# Calculated net spin moments per atom for crystals that contain palladium

For 8 crystals that contain palladium, the net spin moments per atom given below were calculated with vdW-DF-cx using SIESTA 5.4.2. The structures used here had first been relaxed with PBE. The mean atomic mass was obtained from the chemical formula rather than from the calculations.

\begin{tabular}{lrrr}
\hline
crystal & structure & mean atomic mass (u) & net moment per atom (μB) \\
\hline
MnPd3 & Cu3Au type & 94 & 1.12 \\
CoPd & C2/m & 83 & 1.09 \\
NiPd & Pmmn & 83 & 0.51 \\
MnNi5Pd6 & P4/mmm & 82 & 0.80 \\
CoNi3Pd2 & Amm2 & 75 & 0.75 \\
Ni2Pd & P-3m1 & 75 & 0.54 \\
MnFePd & I4mm & 72 & 0.00 \\
MnFe2Ni8Pd & P4mm & 62 & 1.19 \\
\hline
\end{tabular}

Among these crystals, MnFePd has the smallest net spin moment per atom, 0.00 μB, while that of MnFe2Ni8Pd is largest, 1.19 μB. In this table, the mean atomic mass and the net spin moment per atom show no clear relation.